In what follows, 7 sheets that contain selenium are compared by their minimum direct gap, ionisation energy and electron affinity, all calculated with RPBE+D3 in VASP. Structural relaxation preceded these calculations and was done with PBE+D3(BJ).

```
crystal	form	minimum direct gap (eV)	ionisation energy (eV)	electron affinity (eV)
BiSb3Te4Se2	single layer	1.02	4.896	4.149
As2Se3	3 layers	0.76	5.019	4.301
Ga2SeS	4 layers	1.52	5.265	3.749
InSe	3 layers	0.97	5.412	4.487
Sn2Se3S	2 layers	0.90	5.960	5.171
SnSeS	3 layers	1.09	6.068	5.092
Sn2SeS3	3 layers	1.31	6.338	5.081
```

Crystals with a larger electron affinity mostly have a higher ionisation energy as well. One exception is Sn2Se3S: its electron affinity is larger than that of Sn2SeS3 (5.171 eV against 5.081 eV), yet its ionisation energy, 5.960 eV, is lower than that of Sn2SeS3, 6.338 eV. Among the 3 crystals that contain tin, the mean ionisation energy is 6.122 eV, compared with 5.148 eV for the remaining ones. Of the crystals listed, Sn2SeS3 has the highest ionisation energy, 6.338 eV, and BiSb3Te4Se2 the lowest, 4.896 eV.